**Computed density and volume per atom for crystals that contain indium**

We calculated the density and volume per atom of 13 crystals that contain indium with CHGNet 0.3.0+D3(BJ), using the chgnet package, and collect the results here. The column with the mean atomic mass needs no calculation, since it follows from the formula. Keep in mind that such calculations say nothing about whether every one of these crystals can be made, and some are known only from theory.

```json
[
  {"crystal": "ScGaIn2N4 (Cmmm)", "mean atomic mass (u)": 50.04, "density (g/cm³)": 7.14, "volume per atom (Å³)": 11.6},
  {"crystal": "In2O3 (R-3c)", "mean atomic mass (u)": 55.53, "density (g/cm³)": 7.11, "volume per atom (Å³)": 13.0},
  {"crystal": "Sc3GaIn2N6 (C2/m)", "mean atomic mass (u)": 43.19, "density (g/cm³)": 6.29, "volume per atom (Å³)": 11.4},
  {"crystal": "InS (P-6m2)", "mean atomic mass (u)": 73.44, "density (g/cm³)": 4.67, "volume per atom (Å³)": 26.1},
  {"crystal": "AlInS3 (Cm)", "mean atomic mass (u)": 47.60, "density (g/cm³)": 3.89, "volume per atom (Å³)": 20.3},
  {"crystal": "NaLiIn4Ag2S8 (C2)", "mean atomic mass (u)": 60.09, "density (g/cm³)": 4.16, "volume per atom (Å³)": 24.0},
  {"crystal": "CuInS2 (I-42d)", "mean atomic mass (u)": 60.62, "density (g/cm³)": 4.86, "volume per atom (Å³)": 20.7},
  {"crystal": "YSc3In2N6 (C2/m)", "mean atomic mass (u)": 44.79, "density (g/cm³)": 6.09, "volume per atom (Å³)": 12.2},
  {"crystal": "In2AsP (Pmn2_1)", "mean atomic mass (u)": 83.88, "density (g/cm³)": 5.21, "volume per atom (Å³)": 26.7},
  {"crystal": "Sc3In5N8 (Cmm2)", "mean atomic mass (u)": 51.31, "density (g/cm³)": 5.58, "volume per atom (Å³)": 15.3},
  {"crystal": "Rb2InAgCl6 (Fm-3m)", "mean atomic mass (u)": 60.63, "density (g/cm³)": 3.58, "volume per atom (Å³)": 28.1},
  {"crystal": "AlGa3In2As6 (P31m)", "mean atomic mass (u)": 76.28, "density (g/cm³)": 5.16, "volume per atom (Å³)": 24.5},
  {"crystal": "AlIn3AsP3 (Cm)", "mean atomic mass (u)": 67.41, "density (g/cm³)": 4.59, "volume per atom (Å³)": 24.4}
]
```

Crystals with a larger volume per atom mostly have a lower density, though the trend is not strict. Compare In2AsP and AlInS3. The volume per atom is larger for In2AsP (26.7 Å³ against 20.3 Å³), but the density of In2AsP is higher (5.21 g/cm³ against 3.89 g/cm³), contrary to the trend.

Density is mean atomic mass over volume per atom, so a larger volume per atom can still give a higher density if the atoms are heavy enough. That is what happens for In2AsP: its atoms average 83.88 u, while those of AlInS3 average 47.60 u. In this table, ScGaIn2N4 has the highest density, at 7.14 g/cm³, and Rb2InAgCl6 the lowest, at 3.58 g/cm³.